## Table of defect formation energy, outward shift of the neighbours and maximum shift of a host atom: iridium vacancies

For 7 iridium vacancies I calculated the defect formation energy, outward shift of the neighbours and maximum shift of a host atom with PBEsol, using VASP. The results are in the table.

| crystal | crystal structure | defect | defect formation energy (eV) | mean outward shift of neighbours (Å) | max. shift of a host atom (Å) |
|---|---|---|---|---|---|
| HfIr3 | Cu3Au type | Ir vacancy, cell of 31 atoms | 2.073 | -0.01 | 0.06 |
| CoIrSi4 | P4/mmm | Ir vacancy, cell of 23 atoms | 2.984 | -0.06 | 0.06 |
| IrRe3 | I4/mmm | Ir vacancy, cell of 31 atoms | 3.490 | -0.05 | 0.07 |
| Ir3Mo | Cu3Au type | Ir vacancy, cell of 31 atoms | 2.855 | -0.04 | 0.12 |
| Al4CuIr | I422 | Ir vacancy, cell of 23 atoms | 2.715 | -0.06 | 0.15 |
| IrMoO5 | Amm2 | Ir vacancy, +1.2% biaxial strain in the (001) plane, cell of 27 atoms | 2.092 | 0.11 | 0.20 |
| TiIr2WO8 | Cmm2 | Ir vacancy (site 2 of 2), cell of 23 atoms | 0.539 | 0.08 | 0.31 |

As a rule in this table, a higher defect formation energy goes together with a smaller outward shift of the neighbours. An exception is the Ir vacancy in IrRe3: its defect formation energy is higher than that of the Ir vacancy in Al4CuIr (3.490 eV against 2.715 eV), yet its outward shift of the neighbours is larger (-0.05 Å against -0.06 Å). For the Ir vacancy in HfIr3 I get a defect formation energy of 2.073 eV and for the Ir vacancy in IrMoO5 one of 2.092 eV, so nearly the same. Their outward shifts of the neighbours, -0.01 Å and 0.11 Å, are clearly apart. I treat the defects as neutral and take the energies for exchange of atoms with the pure elements.